### Calculated lattice parameter b, volume per atom and lattice parameter c of crystals of space group Amm2 that contain silver

Values of lattice parameter b, volume per atom and lattice parameter c were computed with vdW-DF-C09 in SIESTA for 7 crystals of space group Amm2 that contain silver. They are listed below. Unlike the other columns, the mean atomic mass is not calculated but taken from the formula.

```
crystal        b (Å)  mean atomic mass (u)  volume per atom (Å³)   c (Å)
AgBiS2        3.6978                 95.24                 22.48  12.367
In2Cu3Ag      4.5809                 88.02                 15.76   9.045
La2Al4Ni3Ag3  5.3622                 73.79                 17.78   9.292
La2Al4Ag3Pd3  5.3758                 85.72                 19.04   9.554
La2Al4Cu3Ag3  5.4050                 75.00                 18.32   9.372
La2Al4Ag3Au3  5.4091                108.36                 19.76   9.772
Zn3Ag5        5.6573                 91.94                 15.47   9.569
```

The lattice parameter c ranges from 9.045 Å for In2Cu3Ag to 12.367 Å for AgBiS2. There is a tendency for the mean atomic mass to be higher in crystals whose lattice parameter c is larger. This does not hold for La2Al4Cu3Ag3 and In2Cu3Ag: La2Al4Cu3Ag3 has the larger lattice parameter c of the two, 9.372 Å compared with 9.045 Å, while its mean atomic mass of 75.00 u is lower than the 88.02 u of In2Cu3Ag.